**Volume per atom, Fermi velocity, Drude plasma energy and product of resistivity and mean free path of crystals that contain ruthenium**

Below are volume per atom, Fermi velocity, Drude plasma energy and product of resistivity and mean free path of 6 crystals that contain ruthenium. All values were calculated in VASP 6.6.1 with PBEsol.

| crystal | structure | volume per atom (Å³) | mean Fermi velocity (×10⁵ m/s) | Drude plasma energy (eV) | resistivity × mean free path (×10⁻¹⁶ Ω m²) |
|---|---|---|---|---|---|
| NiCu2Ru | I4/mmm | 11.791 | 1.852 | 3.43 | 11.67 |
| NiRuSi2 | P4mm | 12.174 | 2.568 | 3.22 | 18.13 |
| NiRhRu | I4mm | 12.500 | 3.455 | 6.62 | 4.97 |
| AgIrRu2 | C2/m | 14.285 | 3.002 | 5.47 | 6.42 |
| TaIrRuGe | P4mm | 14.610 | 5.728 | 6.38 | 8.59 |
| Ta2AgRu | I4/mmm | 15.999 | 4.960 | 5.78 | 8.37 |

A higher Fermi velocity tends to go with a larger volume per atom, with some exceptions. The trend does not hold for NiRhRu and AgIrRu2. NiRhRu has the higher Fermi velocity, 3.455 ×10⁵ m/s against 3.002 ×10⁵ m/s, but its volume per atom is smaller, 12.500 Å³ against 14.285 Å³.